Below are 8 crystals that contain sulfur with their effective electron mass and band gap. The values were calculated with r2SCAN, using GPAW 26.7.0. The geometries come from a prior relaxation with PBE. The mean atomic masses are taken from the formulas and were not calculated.

| crystal | structure | electron mass (mₑ) | mean atomic mass (u) | band gap (eV) |
|---|---|---|---|---|
| Rb2PtS2 | Immm | 0.7 | 86.03 | 1.5 |
| Rb2S | antifluorite | 0.4 | 67.67 | 2.3 |
| In2CdS4 | spinel | 0.1 | 67.18 | 1.6 |
| GaCuS2 | I-42d | 0.2 | 49.35 | 1.0 |
| ZrSO | half-Heusler | 0.5 | 46.43 | 1.5 |
| Mg2ZnCdS4 | P4mm | 0.3 | 44.33 | 1.1 |
| Mg3Se2S | P3m1 | 0.2 | 43.82 | 3.3 |
| Li2TiCu2S4 | Cm | 1.5 | 35.23 | 1.7 |

I see no clear link between the mean atomic mass and the band gap here. Of the crystals in the table, Mg3Se2S has the largest band gap, 3.3 eV, and GaCuS2 the smallest band gap, 1.0 eV.